We ran MACE-MPA-0 calculations in MACE for 9 crystals of two elements. The table shows the resulting bulk modulus, transverse speed of sound, volume per atom and elastic constant C11.

\begin{tabular}{lrrrrr}
\hline
crystal & structure & bulk modulus (GPa) & transverse speed of sound (km/s) & volume per atom (Å³) & C11 (GPa) \\
\hline
Co3Pd2 & I4/mmm & 173.1 & 2.91 & 12.93 & 303.5 \\
MnW3 & Pm-3n & 124.7 & 2.16 & 14.83 & 277.1 \\
LuAg & CsCl type & 75.6 & 1.92 & 22.71 & 115.8 \\
NiMo3 & Pm-3n & 278.9 & 3.11 & 14.67 & 458.0 \\
CuAg & R-3m & 103.1 & 1.93 & 15.24 & 163.5 \\
NiSi & P2\_13 & 188.4 & 3.19 & 11.20 & 271.4 \\
Rh3Mo & Cu3Au type & 294.0 & 3.78 & 14.40 & 472.0 \\
MoPb2 & P6\_222 & 71.2 & 1.57 & 22.56 & 92.3 \\
SiGe & zinc blende & 75.2 & 3.34 & 21.70 & 115.4 \\
\hline
\end{tabular}

LuAg has the largest volume per atom in the table, with 22.71 Å³. NiSi has the smallest volume per atom, with 11.20 Å³. Crystals with a larger volume per atom tend to have a lower bulk modulus. Compare NiMo3 (volume per atom 14.67 Å³, bulk modulus 278.9 GPa) with Co3Pd2 (volume per atom 12.93 Å³, bulk modulus 173.1 GPa). NiMo3 has the larger volume per atom, yet the higher bulk modulus. The volume per atom of MnW3 is 14.83 Å³. That of NiMo3 is 14.67 Å³, almost the same. Still, their bulk modulus values differ clearly: 124.7 GPa and 278.9 GPa.